**Calculated mean nearest-neighbour distance and band gap for crystals of space group Pnma**

Using Quantum ESPRESSO, the mean nearest-neighbour distance and band gap of the 17 crystals of space group Pnma collected in this table were computed with PBE. Unlike the other columns, the mean atomic mass comes from the formula alone, not from the calculations.

```
crystal  mean nearest-neighbour distance (Å)  band gap (eV)  mean atomic mass (u)
VO2                                   1.8305            0.0                    28
BaSeO4                                1.8420            3.8                    47
MgSiO3                                1.8536            5.5                    20
MgTiN2                                1.9825            0.6                    25
YAlO3                                 1.9917            5.7                    33
YScO3                                 2.1287            4.5                    36
In2O3                                 2.1391            0.3                    56
FeMoP                                 2.2895            0.0                    61
CrP                                   2.3037            0.0                    41
CoPdAs                                2.3936            0.0                    80
TiNiSi                                2.4010            0.0                    45
VSi                                   2.4219            0.0                    40
AlPd2                                 2.5710            0.0                    80
TiCu                                  2.5842            0.0                    56
ZrPbS3                                2.5934            1.3                    79
Sc2Se3                                2.7596            0.2                    65
ZrTe                                  2.8934            0.0                   109
```

Of all entries, VO2 has the smallest mean nearest-neighbour distance at 1.8305 Å, whereas ZrTe reaches 2.8934 Å, the largest mean nearest-neighbour distance listed. There is a general tendency for the mean atomic mass to be higher where the mean nearest-neighbour distance is larger. Compared with In2O3, VSi has a larger mean nearest-neighbour distance (2.4219 Å vs. 2.1391 Å) and still a lower mean atomic mass (40 u vs. 56 u), contrary to the trend. YScO3 and BaSeO4 provide a further exception: with 2.1287 Å, the mean nearest-neighbour distance of YScO3 is larger than the 1.8420 Å of BaSeO4, while the mean atomic mass of YScO3, at 36 u, is lower than that of BaSeO4 (47 u). Despite nearly equal mean nearest-neighbour distance (2.3936 Å for CoPdAs, 2.4219 Å for VSi), these two crystals differ clearly in mean atomic mass (80 u and 40 u).